# Data set: crystals that contain zirconium and their mean nearest-neighbour distance and density

Below are 15 crystals that contain zirconium. Their mean nearest-neighbour distance and density were computed at the r2SCAN level with the unnamed code. Note on the mass column: it comes from the formula alone, not from the calculations.

| crystal | mean nearest-neighbour distance (Å) | density (g/cm³) | mean atomic mass (u) |
|---|---|---|---|
| ZrTa2N3 (I4/mmm) | 2.19 | 12.358 | 82.5 |
| Zr3Bi (P6_3/mmc) | 3.13 | 8.721 | 120.7 |
| ZrHf2TiO8 (R3m) | 2.13 | 8.267 | 52.0 |
| ZrHfV4 (Cm) | 2.59 | 7.990 | 78.9 |
| Zr3Ag (I4/mmm) | 3.04 | 7.441 | 95.4 |
| Zr2Cu (I4/mmm) | 2.85 | 7.050 | 82.0 |
| BaSr3Zr2Sn2O12 (I4mm) | 2.21 | 6.001 | 50.6 |
| Ba4CaZr5O15 (Cmmm) | 2.25 | 5.819 | 51.4 |
| Sr2ZrSnO6 (Fm-3m) | 2.21 | 5.789 | 48.1 |
| ZrTi2WSi8 (Amm2) | 2.51 | 5.596 | 49.6 |
| ZrSnO4 (C2/m) | 2.00 | 5.231 | 45.7 |
| BaNaZr2O6 (P4/mmm) | 2.26 | 4.992 | 43.9 |
| CaZrN2 (R-3m) | 2.32 | 4.982 | 39.8 |
| ZrTiSi4 (F222) | 2.59 | 4.530 | 41.9 |
| ZrS2 (P2_1/c) | 2.55 | 4.151 | 51.8 |

The density and the mean atomic mass go roughly hand in hand here. A higher density generally comes with a higher mean atomic mass. Sr2ZrSnO6 and ZrS2 run against this tendency. Although Sr2ZrSnO6 has the higher density (5.789 g/cm³, compared with 4.151 g/cm³ for ZrS2), its mean atomic mass of 48.1 u is lower than the 51.8 u of ZrS2.

The atoms of ZrS2 take up more room, 20.71 Å³ per atom against 13.80 Å³ for Sr2ZrSnO6. This is why ZrS2 is the less dense crystal. Its heavier atoms are not enough to change that. Density depends only on mass and volume per atom. Likewise, ZrHf2TiO8 does not follow the tendency when set beside Zr3Ag. Its density of 8.267 g/cm³ is higher than the 7.441 g/cm³ of Zr3Ag. Its mean atomic mass of 52.0 u is nevertheless lower than the 95.4 u of Zr3Ag. The atoms of Zr3Ag are heavier than those of ZrHf2TiO8. Even so, Zr3Ag is less dense. Its atoms take up more room, 21.29 Å³ per atom against 10.45 Å³. Density is mean atomic mass divided by volume per atom, and here the volume wins. The density ranges from 4.151 g/cm³ for ZrS2 to 12.358 g/cm³ for ZrTa2N3. So ZrTa2N3 has the highest value, and ZrS2 has the lowest.